Table of mean nearest-neighbour distance, density of states near the Fermi level and degree of spin polarisation near the Fermi level, crystals of three elements

Calculations with PBE in Quantum ESPRESSO 7.5 gave the mean nearest-neighbour distance, density of states near the Fermi level and degree of spin polarisation near the Fermi level shown here. The set covers 9 crystals of three elements. Mean atomic mass is a property of the formula, not an output of the calculations.

```
crystal   structure  mean nearest-neighbour distance (Å)  DOS within 0.2 eV of the Fermi level (states/eV per atom)  degree of spin polarisation (%)  mean atomic mass (u)
TiFeSb4        I422                               2.8828                                                       0.69                             27.3                 98.46
CoCuHg2      P4/mmm                               2.7653                                                       1.07                             67.8                130.91
Fe5Rh4Ir       P4/m                               2.6037                                                       0.97                             77.5                 88.31
Fe2NiPt        P2/m                               2.6017                                                       0.88                             59.6                 91.37
NbMnP2        P-3m1                               2.3968                                                       0.58                             13.7                 52.45
FeNiO2       P4/mmm                               2.0996                                                       0.90                             88.0                 36.63
MnWO4          Cmmm                               1.9607                                                       0.28                             51.2                 50.46
Mg2MnB6        C2/m                               1.9579                                                       0.29                              0.5                 18.71
NbCrN2         P3m1                               1.9304                                                       0.52                              5.7                 43.23
```

The degree of spin polarisation near the Fermi level spans from 0.5 % for Mg2MnB6 to 88.0 % for FeNiO2. In most cases, where the density of states near the Fermi level is higher, the degree of spin polarisation near the Fermi level is higher. The trend fails for CoCuHg2 against FeNiO2. Density of states near the Fermi level: 1.07 states/eV per atom and 0.90 states/eV per atom. Degree of spin polarisation near the Fermi level: 67.8 % and 88.0 %. The degree of spin polarisation near the Fermi level of CoCuHg2 is lower despite the higher density of states near the Fermi level.